# Change in volume per atom, distance to the site's neighbours and maximum gap near the Fermi level of point defects in crystals that contain oxygen

This page collects change in volume per atom, distance to the site's neighbours and maximum gap near the Fermi level for 9 point defects in crystals that contain oxygen. All values come from PBEsol calculations in the unnamed code.

```json
[
  {"crystal": "BiFeO3", "crystal structure": "R3c", "defect": "Cr-doped, cell of 30 atoms", "change in volume (%)": -0.6, "mean distance to neighbours (Å)": 1.9627, "max. gap near the Fermi level (eV)": 0.464},
  {"crystal": "MgBi2O6", "crystal structure": "P4_2/mnm", "defect": "25% As", "change in volume (%)": -6.6, "mean distance to neighbours (Å)": 1.8675, "max. gap near the Fermi level (eV)": 0.755},
  {"crystal": "LiO", "crystal structure": "P6_3/mmc", "defect": "2.78% As", "change in volume (%)": 4.2, "mean distance to neighbours (Å)": 1.8518, "max. gap near the Fermi level (eV)": 0.875},
  {"crystal": "GeO2", "crystal structure": "Pbcn", "defect": "Ni-doped, cell of 24 atoms", "change in volume (%)": -0.8, "mean distance to neighbours (Å)": 1.8797, "max. gap near the Fermi level (eV)": 0.938},
  {"crystal": "Ga3InO6", "crystal structure": "Cm", "defect": "16.7% Si", "change in volume (%)": -1.3, "mean distance to neighbours (Å)": 1.8324, "max. gap near the Fermi level (eV)": 1.500},
  {"crystal": "CaSc2O4", "crystal structure": "Cmcm", "defect": "In-doped, cell of 42 atoms", "change in volume (%)": -0.7, "mean distance to neighbours (Å)": 2.2791, "max. gap near the Fermi level (eV)": 2.737},
  {"crystal": "ZrO2", "crystal structure": "I4_1/amd", "defect": "25% F", "change in volume (%)": -0.6, "mean distance to neighbours (Å)": 2.1854, "max. gap near the Fermi level (eV)": 2.820},
  {"crystal": "MgAl2O4", "crystal structure": "spinel", "defect": "Se-doped, cell of 56 atoms", "change in volume (%)": 2.7, "mean distance to neighbours (Å)": 2.3675, "max. gap near the Fermi level (eV)": 3.699},
  {"crystal": "Ba3Nb2O8", "crystal structure": "R-3m", "defect": "12.5% S", "change in volume (%)": 9.9, "mean distance to neighbours (Å)": 2.3087, "max. gap near the Fermi level (eV)": 3.717}
]
```

In most cases, a larger maximum gap near the Fermi level goes together with a larger distance to the site's neighbours. The tendency does not hold for Ga3InO6 with 16.7% Si and Cr-doped BiFeO3. With 1.500 eV against 0.464 eV, Ga3InO6 with 16.7% Si has the larger maximum gap near the Fermi level, yet its distance to the site's neighbours (1.8324 Å) is smaller than that of Cr-doped BiFeO3 (1.9627 Å). The table places Se-doped MgAl2O4 at one end of the distance to the site's neighbours range, with 2.3675 Å, and Ga3InO6 with 16.7% Si at the other, with 1.8324 Å.